### Calculated formation energy and band gap for crystals that contain oxygen

Values of formation energy and band gap for 12 crystals that contain oxygen are given below. They were computed with GPAW using PBE. Unlike the other columns, mean atomic mass does not come from the calculations but from the formula.

```
crystal     structure  formation energy (eV/atom)  mean atomic mass (u)  band gap (eV)
Ba3ZrPb2O9     P4/mmm                      -2.202                  70.8           0.00
In6IrGe2O8      Fm-3m                      -1.226                  67.9           0.00
Ba3HfSn2O9     P4/mmm                      -2.554                  64.8           1.26
CaHfTa2O8          P2                      -3.080                  59.0           4.07
ZrHfNbGeO8       P222                      -2.721                  46.9           0.00
LaTiAlSnO6      F-43m                      -2.697                  42.8           2.02
Ca2ZrSnO6        I4/m                      -2.723                  38.6           4.06
Al2InCuO4       P-6m2                      -2.058                  37.0           0.00
Te2SO9           Cmmm                      -0.444                  35.9           0.00
SrAl2SnO6      P4/mmm                      -2.204                  35.6           0.00
K2Al2SO3         R-3m                      -2.145                  26.5           2.88
TiSiO4         P6_3mc                      -2.845                  23.3           4.02
```

The highest formation energy in the table is that of Te2SO9 (-0.444 eV/atom), the lowest that of CaHfTa2O8 (-3.080 eV/atom). In most cases, the larger the band gap, the lower the formation energy. One exception: band gap is 2.88 eV for K2Al2SO3 and 0.00 eV for ZrHfNbGeO8, while formation energy is -2.145 eV/atom for K2Al2SO3 and -2.721 eV/atom for ZrHfNbGeO8, so the formation energy of K2Al2SO3 is higher despite its larger band gap. For the 3 entries that contain hafnium, the mean formation energy is -2.785 eV/atom. It is -2.060 eV/atom for all other entries.